For 9 tantalum vacancies, the defect formation energy and outward shift of the neighbours were computed with rev-vdW-DF2. The program used was VASP. The table summarises the results.

| crystal | crystal structure | defect | defect formation energy (eV) | mean outward shift of neighbours (Å) |
|---|---|---|---|---|
| TaWS4 | P-6m2 | Ta vacancy, cell of 23 atoms | 5.340 | 0.03 |
| TaWSe2S2 | P3m1 | Ta vacancy, cell of 23 atoms | 4.064 | 0.05 |
| HfTaSe4 | P-3m1 | Ta vacancy, cell of 23 atoms | 3.045 | −0.05 |
| TaWSe4 | P-6m2 | Ta vacancy, cell of 23 atoms | 3.733 | 0.02 |
| TaWSe3S | P3m1 | Ta vacancy, cell of 23 atoms | 4.293 | 0.04 |
| TiTa2MoS8 | Pmm2 | Ta vacancy (site 2 of 2), cell of 23 atoms | 5.434 | 0.05 |
| TaWTe4 | P-6m2 | Ta vacancy, cell of 23 atoms | 1.927 | 0.02 |
| TaMoTe4 | P-6m2 | Ta vacancy, cell of 23 atoms | 1.946 | 0.02 |
| TaPtSnS6 | P3m1 | Ta vacancy, cell of 35 atoms | 3.913 | −0.02 |

Of the crystals in the table, the Ta vacancy in TiTa2MoS8 has the highest defect formation energy, 5.434 eV, and the Ta vacancy in TaWTe4 has the lowest, 1.927 eV. There is a general tendency for the outward shift of the neighbours to be larger where the defect formation energy is higher.

The trend does not hold for the Ta vacancy in TaWS4 and the Ta vacancy in TaWSe2S2. Although the defect formation energy of the Ta vacancy in TaWS4 is higher (5.340 eV compared with 4.064 eV), its outward shift of the neighbours of 0.03 Å is smaller than the 0.05 Å of the Ta vacancy in TaWSe2S2. Of the crystals in the table, 5 contain sulfur. Their mean defect formation energy is 4.609 eV, whereas the remaining crystals have a mean of 2.663 eV.